The table below lists the band gaps I have calculated so far for 13 crystals of space group Pnma, using HISS in the unnamed plane-wave code. I did not relax the structures in this step. They come from an earlier relaxation with r2SCAN. The mean atomic mass column is taken from the formulas and not from any of the runs.

| crystal | band gap (eV) | mean atomic mass (u) |
|---|---|---|
| CaF2 | 11.26 | 26 |
| CaVO3 | 0.00 | 28 |
| CaCl2 | 7.35 | 37 |
| LaTiO3 | 0.00 | 47 |
| CuAsS2 | 1.45 | 51 |
| YCuS2 | 2.29 | 54 |
| CuPSe | 0.00 | 58 |
| CuSbS2 | 1.93 | 62 |
| CoGe | 0.00 | 66 |
| CuBiS2 | 1.60 | 84 |
| PdGe | 0.00 | 90 |
| RbPbBr3 | 3.93 | 106 |
| CsPbBr3 | 4.00 | 116 |

Down the group, the band gap goes up and down rather than in one direction: CuAsS2 1.45 eV, CuSbS2 1.93 eV, CuBiS2 1.60 eV. I looked for a trend between mean atomic mass and band gap but found none that is clear in these data. The 3 crystals that contain calcium have a mean band gap of 6.20 eV, while the others average 1.52 eV.